# The density of states near the Fermi level, mean nearest-neighbour distance and density of crystals that contain thorium

This table collects 16 crystals that contain thorium together with their density of states near the Fermi level, mean nearest-neighbour distance and density. The values come from calculations with r2SCAN, run in VASP 6.6.1.

```
crystal   structure  DOS within 0.2 eV of the Fermi level (states/eV per atom)  mean nearest-neighbour distance (Å)  density (g/cm³)
ThSi2        P6/mmm                                                       0.46                                 2.64            7.821
ThCr2B6        Immm                                                       0.32                                 1.96            7.825
ThFe2Si2     I4/mmm                                                       0.60                                 2.44            8.539
ThPd2Si2     I4/mmm                                                       0.42                                 2.58            9.320
ThTe      rock salt                                                       0.84                                 3.16            9.461
Th3B2C3        P2/m                                                       0.31                                 2.07            9.660
ThAlRh        P-62m                                                       0.60                                 2.80            9.759
ThRu2Sn2     I4/mmm                                                       0.45                                 2.76           10.305
Th2In        I4/mcm                                                       0.97                                 3.23           10.388
Th3Pb2       P4/mbm                                                       0.88                                 3.24           11.614
Th2Pd        I4/mcm                                                       0.98                                 3.08           11.837
ThPb         P4/mmm                                                       0.64                                 3.43           12.103
ThRu2Pb2     I4/mmm                                                       0.49                                 2.82           12.265
ThIr2Si2     P4/nmm                                                       0.46                                 2.58           12.864
ThOs2B2        Fddd                                                       0.28                                 2.25           13.839
Th2Au3Pt      P-6m2                                                       0.69                                 2.89           15.351
```

There is a tendency here: a higher density of states near the Fermi level usually goes along with a larger mean nearest-neighbour distance. ThFe2Si2 and ThRu2Sn2 go against this. With 0.60 states/eV per atom, ThFe2Si2 has the higher density of states near the Fermi level (for ThRu2Sn2 it is 0.45 states/eV per atom), but the mean nearest-neighbour distance of ThFe2Si2, 2.44 Å, is smaller than that of ThRu2Sn2, 2.76 Å. The mean nearest-neighbour distance runs from 1.96 Å for ThCr2B6 up to 3.43 Å for ThPb.